The table lists the birefringence, formation energy and refractive index of 7 crystals that contain strontium, calculated with PBE in VASP. Only the mean atomic mass is not a calculated value. It is derived from the formula.

<table>
<tr><th>crystal</th><th>structure</th><th>mean atomic mass (u)</th><th>birefringence, extraordinary less ordinary index</th><th>formation energy (eV/atom)</th><th>long-wavelength refractive index</th></tr>
<tr><td>BaSrF4</td><td>R-3m</td><td>50</td><td>0.003</td><td>−3.89</td><td>1.5</td></tr>
<tr><td>Sr2ZrHfO6</td><td>P4/mmm</td><td>54</td><td>0.001</td><td>−3.32</td><td>2.1</td></tr>
<tr><td>BaSrZr2O6</td><td>Fm-3m</td><td>50</td><td>0.000</td><td>−3.28</td><td>2.2</td></tr>
<tr><td>Sr3HfTi2O9</td><td>P-3m1</td><td>45</td><td>−0.006</td><td>−3.23</td><td>2.3</td></tr>
<tr><td>BaSr2HfTi2O9</td><td>P-3m1</td><td>49</td><td>−0.008</td><td>−3.22</td><td>2.4</td></tr>
<tr><td>SrHfAl2O6</td><td>P4/mmm</td><td>42</td><td>−0.179</td><td>−2.92</td><td>2.2</td></tr>
<tr><td>Sr2LiReO6</td><td>Fm-3m</td><td>46</td><td>0.000</td><td>−2.33</td><td>2.2</td></tr>
</table>

The formation energy is highest for Sr2LiReO6 and lowest for BaSrF4, with values of −2.33 eV/atom and −3.89 eV/atom. There is a general tendency for the formation energy to be lower in crystals where the mean atomic mass is higher. An exception appears with Sr2ZrHfO6, whose mean atomic mass of 54 u exceeds that of BaSrF4 (50 u). Its formation energy, −3.32 eV/atom, is nevertheless higher than that of BaSrF4, −3.89 eV/atom. The mean formation energy is −3.46 eV/atom for the 3 crystals that contain barium and −2.95 eV/atom for all others.